Given: the Young's modulus and mean nearest-neighbour distance of 6 crystals of space group Pmm2, as calculated with PBE in VASP 6.6.1.

| crystal | Young's modulus (GPa) | mean nearest-neighbour distance (Å) |
|---|---|---|
| ZrAl2Sn | 113.2 | 2.969 |
| Al3AsP2 | 112.3 | 2.401 |
| Al2SbAs | 83.9 | 2.549 |
| MgPbSeS | 52.2 | 2.671 |
| CdHgTeS | 36.1 | 2.701 |
| CdHg3Te3S | 34.9 | 2.741 |

ZrAl2Sn has the largest mean nearest-neighbour distance in the table, 2.969 Å. Al3AsP2 has the smallest mean nearest-neighbour distance, 2.401 Å. Across this table, mean nearest-neighbour distance and Young's modulus vary without a clear connection.